**Calculated change in volume per atom and distance to the site's neighbours for boron-doped crystals that contain carbon**

The change in volume per atom and distance to the site's neighbours shown here were obtained from PBE calculations in VASP 6.6.1 for 10 boron-doped crystals that contain carbon.

```
crystal     crystal structure                                                              defect  change in volume (%)  mean distance to neighbours (Å)
Rb2PtC2                 P-3m1                                           B-doped, cell of 30 atoms                   1.4                           1.4122
Hf5C2N3                  C2/m                                           B-doped, cell of 30 atoms                   1.3                           2.3114
TiAlC2                   R-3m                                           B-doped, cell of 28 atoms                   1.2                           2.2861
Si5Ge2SnC4               P3m1                                           B-doped, cell of 36 atoms                   1.1                           2.0454
TaNb2CN2                 P3m1                                           B-doped, cell of 24 atoms                   0.9                           2.2590
ZrHf2C3                  Immm                                           B-doped, cell of 30 atoms                   0.7                           2.3812
HfC                 rock salt                                           B-doped, cell of 32 atoms                   0.6                           2.3622
Nb2W3C2N3               P-6m2                                           B-doped, cell of 40 atoms                   0.4                           2.2406
SiC                     I-4m2  B-doped, −1.2% biaxial strain in the (001) plane, cell of 32 atoms                  -1.1                           1.7481
Si4GeC3                 P-43m                                           B-doped, cell of 32 atoms                  -3.8                           1.9283
```

The change in volume per atom ranged from -3.8 % for B-doped Si4GeC3 to 1.4 % for B-doped Rb2PtC2. Sorting the crystals by change in volume per atom did not bring them into any recognisable order of distance to the site's neighbours. For the 3 crystals that contain silicon, the mean change in volume per atom came to -1.3 %, compared with 0.9 % for all the others.